The table below gives the minimum optical phonon frequency, lattice parameter c, bulk modulus and Young's modulus of 7 crystals of space group Pmmm that contain mercury, calculated with PET-OMat-S in UPET.

| crystal | min. optical phonon at Γ (cm⁻¹) | c (Å) | bulk modulus (GPa) | Young's modulus (GPa) |
|---|---|---|---|---|
| Fe3Ni4Hg | 91 | 7.35 | 116.9 | 168.5 |
| Ti2HgSn | 66 | 6.03 | 100.7 | 95.9 |
| Mn2HgSn | 49 | 5.95 | 52.2 | 65.6 |
| Mn2Al4NiHg | 45 | 7.17 | 117.2 | 124.6 |
| HgPt10Si2Pb | 46 | 8.01 | 179.9 | 129.9 |
| Mg3HgTe2Se2 | −35 | 8.37 | 49.5 | 47.5 |
| Hg2Sn2TeS3 | −103 | 8.07 | 50.9 | 51.6 |

At 91 cm⁻¹, the minimum optical phonon frequency of Fe3Ni4Hg is the highest in the table. That of Hg2Sn2TeS3, at −103 cm⁻¹, is the lowest. There is a general tendency for the Young's modulus to be higher where the minimum optical phonon frequency is higher. For Ti2HgSn and HgPt10Si2Pb the tendency is reversed. The minimum optical phonon frequency is 66 cm⁻¹ for Ti2HgSn and 46 cm⁻¹ for HgPt10Si2Pb, while the Young's modulus is 95.9 GPa and 129.9 GPa, so that the Young's modulus of Ti2HgSn is lower despite its higher minimum optical phonon frequency. In the table of phonon frequencies, a negative value should be read as an imaginary frequency. It indicates that the structure is not stable in this form.